**Defect formation energy and maximum shift of a host atom across a set of cadmium vacancies**

The table below lists the calculated defect formation energy and maximum shift of a host atom of 18 cadmium vacancies, obtained with MACE-MPA-0+D3(BJ) in MACE.

\begin{tabular}{lrrrr}
\hline
crystal & crystal structure & defect & defect formation energy (eV) & max. shift of a host atom (Å) \\
\hline
CdSnAs2 & I-42d & Cd vacancy, cell of 31 atoms & 0.979 & 0.4 \\
CdTe & zinc blende & Cd vacancy, cell of 31 atoms & 1.234 & 0.3 \\
Zn3Cd2PbSe6 & Cm & Cd vacancy (site 2 of 2), cell of 35 atoms & 1.712 & 0.6 \\
Cd4TeSe2S & Pm & Cd vacancy (site 3 of 4), cell of 31 atoms & 1.861 & 0.5 \\
Cd3Se2S & Cm & Cd vacancy (site 6 of 6), cell of 35 atoms & 2.257 & 0.3 \\
ZnCd5Se5S & Pm & Cd vacancy (site 5 of 5), cell of 23 atoms & 2.344 & 0.3 \\
MgCd3Se2S2 & Cmm2 & Cd vacancy (site 2 of 2), cell of 31 atoms & 2.547 & 0.3 \\
Cd4Hg2Se3S3 & Cm & Cd vacancy (site 4 of 4), cell of 23 atoms & 2.658 & 0.3 \\
CdS & zinc blende & Cd vacancy, cell of 31 atoms & 2.687 & 0.3 \\
Cd3HgSeS3 & P3m1 & Cd vacancy (next to 4 S), cell of 31 atoms & 2.826 & 0.2 \\
Zn3CdSe2S2 & P3m1 & Cd vacancy, cell of 31 atoms & 2.849 & 0.3 \\
Zn2CdS3 & P3m1 & Cd vacancy (site 1 of 2), cell of 35 atoms & 2.992 & 0.3 \\
Cd2I3Cl & R-3m & Cd vacancy (next to 2 Cl and 4 I), cell of 23 atoms & 3.020 & 0.3 \\
ZnCd3S4 & P3m1 & Cd vacancy (site 2 of 3), cell of 31 atoms & 3.091 & 0.2 \\
CdCl2 & R-3m & Cd vacancy, cell of 47 atoms & 3.461 & 0.2 \\
MgZn2CdO4 & R3m & Cd vacancy, cell of 31 atoms & 3.822 & 0.2 \\
Zn2CdO3 & P3m1 & Cd vacancy (site 2 of 2), cell of 35 atoms & 3.940 & 0.3 \\
Li4Cd2SiGeO8 & Pm & Cd vacancy (site 1 of 2), cell of 31 atoms & 5.159 & 0.2 \\
\hline
\end{tabular}

Broadly, crystals with a larger maximum shift of a host atom tend to have a lower defect formation energy. The Cd vacancy in Zn2CdO3 does not fit this tendency: its maximum shift of a host atom is larger than that of the Cd vacancy in Cd3HgSeS3 (0.3 Å against 0.2 Å), yet its defect formation energy is higher (3.940 eV against 2.826 eV). The mean defect formation energy is 4.307 eV among the 3 crystals that contain oxygen and 2.435 eV among the rest. Among these crystals, the Cd vacancy in Li4Cd2SiGeO8 has the highest defect formation energy at 5.159 eV, while the Cd vacancy in CdSnAs2 has the lowest at 0.979 eV.

Each defect is treated as neutral, and its energy is for atoms exchanged with the pure elements.